Table of volume per atom and degree of spin polarisation near the Fermi level, crystals that contain iron

Below are 8 crystals that contain iron with their volume per atom and degree of spin polarisation near the Fermi level. Each value was computed in GPAW at the PBEsol level.

```
crystal                volume per atom (Å³)  degree of spin polarisation (%)
Zn2FeW (P4/mmm)                        13.5                                4
CaScFe4 (F-43m)                        14.2                               21
Fe3Cu3Se4 (Cm)                         16.2                               34
Fe3Pt2Re3 (Amm2)                       13.2                               46
GaFe2Ir (Heusler)                      12.7                               50
Ti2MnAl2FePt2 (P-4m2)                  13.5                               54
MnAl2Fe (P4/mmm)                       12.1                               61
Fe4Co3Ni (Cmmm)                        11.1                               71
```

A larger volume per atom usually goes with a lower degree of spin polarisation near the Fermi level in this table. The trend fails for Fe3Cu3Se4 against Zn2FeW. Volume per atom: 16.2 Å³ and 13.5 Å³. Degree of spin polarisation near the Fermi level: 34 % and 4 %. The degree of spin polarisation near the Fermi level of Fe3Cu3Se4 is higher despite the larger volume per atom. Of all entries, Fe3Cu3Se4 shows the largest volume per atom, 16.2 Å³. At the other end is Fe4Co3Ni, with 11.1 Å³.